Below are electron affinity and band gap of 6 films that contain oxygen, calculated with vdW-DF-C09 using SIESTA. The structures used here had earlier been relaxed with HSE06.

| crystal | crystal structure | film | electron affinity (eV) | band gap (eV) |
|---|---|---|---|---|
| ZnGeO3(100) | Pnma | 10.1 Å | 4.84 | 1.63 |
| TiO2(110) | Pbcn | 3.5 Å | 4.28 | 3.24 |
| Ca2PtO4(100) | Pbam | 11.4 Å | 3.37 | 0.60 |
| La2MgHfO6(11-20) | R-3 | 11.4 Å | 1.84 | 3.91 |
| CaWO4(101) | I4_1/a | 14.2 Å | 1.69 | 4.30 |
| Ba4P2O(110) | Cmce | 9.7 Å | 0.46 | 1.28 |

At the top of the range in band gap stands CaWO4(101) with 4.30 eV. At the bottom stands Ca2PtO4(100) with 0.60 eV. The band gap and the electron affinity of these crystals vary independently, as far as the table shows.